This entry collects shear modulus, basal-plane thermal expansion coefficient at 300 K and Grüneisen parameter for 9 crystals of two elements. None of the values is measured: I calculated all of them in Quantum ESPRESSO 7.5 with PBEsol.

| crystal | structure | shear modulus (GPa) | basal-plane thermal expansion coefficient at 300 K (×10⁻⁶/K) | Grüneisen parameter at 300 K |
|---|---|---|---|---|
| MoP | NiAs type | 156.85 | 6 | 1.7 |
| CuRu2 | CdI2 type | 120.14 | 8 | 2.0 |
| AlN | wurtzite | 119.29 | 3 | 0.7 |
| NbC | WC type | 105.52 | 7 | 1.9 |
| TiS | NiAs type | 104.82 | 13 | 1.8 |
| Y2O3 | P-3m1 | 51.19 | 9 | 1.9 |
| Al2Cu | I4/mcm | 44.61 | 12 | 1.8 |
| BaO2 | I4/mmm | 39.18 | 38 | 2.9 |
| YTe | WC type | 38.50 | 11 | 1.5 |

Where one crystal has a higher shear modulus than another, its basal-plane thermal expansion coefficient at 300 K is usually smaller. Compare TiS and YTe. Although the shear modulus of TiS (104.82 GPa) is higher than that of YTe (38.50 GPa), the basal-plane thermal expansion coefficient at 300 K of TiS (13 ×10⁻⁶/K) is larger than that of YTe (11 ×10⁻⁶/K). BaO2 and YTe have nearly the same shear modulus, 39.18 GPa and 38.50 GPa, but clearly different basal-plane thermal expansion coefficients at 300 K: 38 ×10⁻⁶/K and 11 ×10⁻⁶/K.